## The net spin moments per atom of crystals that contain iron

For 7 crystals that contain iron, the table gives the net spin moments per atom as calculated with LDA. The calculations were run in SIESTA. Before these calculations, the structures had been relaxed with a different method, PBEsol. The mean atomic mass is taken from the formula of each crystal and does not come from the calculations.

```
crystal    structure  net moment per atom (μB)  mean atomic mass (u)
MnFeNiPt        Pmmm                     0.000                  91.1
FeRh2S4         C2/m                     0.000                  55.7
Fe3PtB4         Imm2                     0.421                  50.7
FeAg3     Cu3Au type                     0.739                  94.9
Fe3CoNi8        Pmmm                     1.211                  58.0
FeCo2Ni3        C2/m                     1.292                  58.3
FeCo6           Cmcm                     1.683                  58.5
```

The 3 crystals that contain cobalt have a mean net spin moment per atom of 1.395 μB, against 0.290 μB for the rest. Knowing the mean atomic mass of a crystal in this set says little about its net spin moment per atom.